### Maximum gap near the Fermi level and maximum atomic spin moment computed for point defects in crystals that contain fluorine

Below are the maximum gap near the Fermi level and maximum atomic spin moment of 11 point defects in crystals that contain fluorine. The calculations used r2SCAN as implemented in the unnamed plane-wave code. All structures had been relaxed beforehand with PBE.

\begin{tabular}{lrrrr}
\hline
crystal & crystal structure & defect & max. gap near the Fermi level (eV) & max. spin moment of an atom (μB) \\
\hline
ZrZnF6 & Fm-3m & F interstitial, cell of 33 atoms & 5.9 & 0.5 \\
NaSb3F10 & P6\_3 & Pb-doped, cell of 28 atoms & 3.7 & 0.1 \\
Cs3TeF & Pm-3m & As-doped, cell of 35 atoms & 1.4 & 0.8 \\
NaCo5O3F5 & Cm & H interstitial, cell of 29 atoms & 0.5 & 2.5 \\
CaMnF4 & I4/mcm & Ba-doped, cell of 24 atoms & 3.1 & 4.2 \\
Y2P3H6F3 & P321 & H vacancy, cell of 41 atoms & 1.8 & 0.1 \\
Ca3PbF8 & P4/mmm & F interstitial, cell of 25 atoms & 4.8 & 0.2 \\
CdSnF6 & R-3 & Sb-doped, +3\% biaxial strain in the (0001) plane, cell of 32 atoms & 3.4 & 0.2 \\
LiF & rock salt & Li vacancy, cell of 53 atoms & 9.7 & 0.1 \\
Li2TiF6 & P4\_2/mnm & F vacancy (site 2 of 2), cell of 35 atoms & 4.9 & 0.3 \\
AgHF2 & R-3m & F vacancy, cell of 51 atoms & 1.2 & 0.1 \\
\hline
\end{tabular}

Knowing the maximum atomic spin moment of a crystal in this table tells little about its maximum gap near the Fermi level. The maximum gap near the Fermi level is largest for the Li vacancy in LiF, at 9.7 eV, and smallest for the H interstitial in NaCo5O3F5, at 0.5 eV.